Computed lattice parameter a, maximum zone-centre phonon frequency without LO shift and density of crystals of space group P-6m2 that contain nitrogen

This table holds the lattice parameter a, maximum zone-centre phonon frequency without LO shift and density that I calculated for 9 crystals of space group P-6m2 that contain nitrogen. The calculations were done with SevenNet-0 in SevenNet 0.13.0.

```
crystal  a (Å)  max. phonon at Γ, no LO shift (cm⁻¹)  density (g/cm³)
ZrTiInN   3.19                                474.31             6.93
HfTaN2    3.08                                624.03            14.43
HfCrN2    3.03                                621.46            10.31
Ta2CN     3.02                                602.80            14.19
Nb3MoN4   2.98                                576.94             8.27
VW2N3     2.86                                574.68            12.80
VMo2N3    2.83                                443.73             8.13
VWN2      2.83                                419.99            11.41
VCr2N3    2.73                                682.61             6.44
```

No clear connection between the maximum zone-centre phonon frequency without LO shift and the lattice parameter a shows up in these results. The highest maximum zone-centre phonon frequency without LO shift in the table belongs to VCr2N3 (682.61 cm⁻¹), the lowest to VWN2 (419.99 cm⁻¹).